For 8 crystals of space group P3m1, the following table gives the minimum optical phonon frequency, minimum direct gap and maximum zone-centre phonon frequency without LO shift as calculated with PBEsol in Quantum ESPRESSO. We did not calculate the mean atomic mass. It is simply worked out from the chemical formula.

\begin{tabular}{lrrrr}
\hline
crystal & min. optical phonon at Γ (cm⁻¹) & minimum direct gap (eV) & max. phonon at Γ, no LO shift (cm⁻¹) & mean atomic mass (u) \\
\hline
B2AsP & 169.3 & 2.4 & 762.43 & 31.88 \\
LiScS2 & 164.7 & 2.5 & 410.90 & 29.00 \\
ScAl2N3 & 117.5 & 3.0 & 765.16 & 23.49 \\
Ca2AsCl & 88.9 & 1.7 & 250.44 & 47.63 \\
MgZnPI & 58.9 & 0.8 & 390.00 & 61.89 \\
YGa3N4 & 54.2 & 1.6 & 722.49 & 44.26 \\
MgCdSeS & 46.9 & 1.6 & 329.68 & 61.94 \\
Be2HgS3 & 41.7 & 1.1 & 630.15 & 52.47 \\
\hline
\end{tabular}

Looking down the minimum direct gap column, the largest value belongs to ScAl2N3 (3.0 eV) and the smallest to MgZnPI (0.8 eV). If you sort the crystals by mean atomic mass, the minimum direct gap generally falls as you go, if not at every single step. Not all crystals follow this pattern. The mean atomic mass is higher for MgCdSeS (61.94 u) than for Be2HgS3 (52.47 u), whereas the minimum direct gap of MgCdSeS (1.6 eV) is larger than that of Be2HgS3 (1.1 eV).